For 10 crystals that contain selenium, the effective hole masses below were calculated with AM05 in SIESTA 5.4.2. The mean atomic mass is not a calculated result. It follows from the formula.

| crystal | structure | hole mass (mₑ) | mean atomic mass (u) |
|---|---|---|---|
| Li8SeS3 | Pm-3m | 0.698 | 19 |
| MgZn3Te2SeS | Pm | 0.323 | 73 |
| LaCuSeO | P4/nmm | 0.571 | 74 |
| MgCd4HgSeS5 | Cm | 0.369 | 76 |
| MgCd4HgSe3S3 | Cm | 0.277 | 84 |
| TiTlAsSe5 | P-1 | 0.892 | 90 |
| MgCd4HgSe6 | Cm | 0.221 | 96 |
| MgCd2HgSe4 | Cm | 0.201 | 96 |
| MgCd3Te2Se2 | P3m1 | 0.246 | 97 |
| CdSnPb2Se4 | R3m | 0.189 | 120 |

Crystals with a larger effective hole mass mostly have a lower mean atomic mass. TiTlAsSe5 breaks this tendency: its effective hole mass is larger than that of MgZn3Te2SeS (0.892 mₑ against 0.323 mₑ), yet its mean atomic mass is higher (90 u against 73 u). The largest effective hole mass belongs to TiTlAsSe5, at 0.892 mₑ, and the smallest effective hole mass to CdSnPb2Se4, at 0.189 mₑ.